Maximum zone-centre phonon frequency without LO shift, Poisson's ratio, mean nearest-neighbour distance and longitudinal speed of sound for a set of crystals that contain vanadium

For 13 crystals that contain vanadium, the table gives maximum zone-centre phonon frequency without LO shift, Poisson's ratio, mean nearest-neighbour distance and longitudinal speed of sound. The values come from MACE-MPA-0 calculations that I run in MACE.

| crystal | max. phonon at Γ, no LO shift (cm⁻¹) | Poisson's ratio | mean nearest-neighbour distance (Å) | longitudinal speed of sound (km/s) |
|---|---|---|---|---|
| VMnSi4 (C2/m) | 375 | 0.244 | 2.489 | 8.393 |
| TaVO4 (P-42_1m) | 824 | 0.303 | 1.984 | 6.700 |
| TiNbV2O8 (P2/m) | 657 | 0.340 | 1.981 | 7.483 |
| Ti3VCN3 (Amm2) | 637 | 0.232 | 2.080 | 9.565 |
| VW2Si5Ge (Cm) | 386 | 0.233 | 2.578 | 7.171 |
| VGa2 (P6_222) | 228 | 0.343 | 2.600 | 5.083 |
| TaVBe2B2 (P-6m2) | 860 | 0.188 | 2.039 | 8.947 |
| HfV2CN2 (P3m1) | 524 | 0.286 | 2.114 | 7.009 |
| Hf3VN4 (Pmmm) | 513 | 0.297 | 2.208 | 5.919 |
| Hf2VRuO8 (Cmm2) | 695 | 0.325 | 2.002 | 6.357 |
| TiNbV2Si8 (Pmm2) | 421 | 0.233 | 2.478 | 7.578 |
| NbVC2 (P4/mmm) | 568 | 0.259 | 2.174 | 8.929 |
| VWC2 (P-3m1) | 633 | 0.288 | 2.150 | 8.172 |

TaVBe2B2 has the lowest Poisson's ratio, 0.188, and VGa2 the highest, 0.343. I see a tendency for the Poisson's ratio to be lower in crystals whose longitudinal speed of sound is higher. Against this tendency, TiNbV2O8 has a higher longitudinal speed of sound than Hf3VN4 (7.483 km/s against 5.919 km/s) and yet a higher Poisson's ratio (0.340 against 0.297). Averaged over the crystals that contain oxygen, 3 in all, the Poisson's ratio is 0.323. For the rest it is 0.260. TaVBe2B2 and NbVC2 have nearly the same longitudinal speed of sound, 8.947 km/s and 8.929 km/s, but their Poisson's ratio differs clearly: 0.188 against 0.259.